# Calculated band gap and volume per atom for crystals that contain gallium

Below, the band gap and volume per atom are listed for 8 crystals that contain gallium. These values were obtained from calculations with HSE06 in the unnamed code. The mean atomic mass in the table was not calculated but follows from the formula of each crystal.

```
crystal             mean atomic mass (u)  band gap (eV)  volume per atom (Å³)
Ga3In5 (Fmmm)                      97.91          0.000                  23.7
GaSb (rock salt)                   95.74          0.000                  23.6
GaIn (Cmmm)                        92.27          0.000                  22.6
GaAlP2 (P3m1)                      39.66          2.305                  20.5
ScGa3C3 (P6_3/mmc)                 41.45          1.093                  12.0
ScAlGa2O6 (C2/m)                   30.74          3.610                  10.1
AlGa4InN6 (Cmmm)                   42.06          1.388                   9.8
GaN (rock salt)                    41.87          1.941                   9.3
```

The volume per atom ranges from 9.3 Å³ for GaN to 23.7 Å³ for Ga3In5. Where the volume per atom is larger, the band gap is mostly smaller. Against this tendency, GaAlP2 has a larger volume per atom than AlGa4InN6 (20.5 Å³ against 9.8 Å³) and still a larger band gap (2.305 eV against 1.388 eV). Likewise, ScAlGa2O6 does not follow the tendency when set beside GaN. At 10.1 Å³, its volume per atom is larger than the 9.3 Å³ of GaN, while its band gap (3.610 eV) is larger than that of GaN (1.941 eV).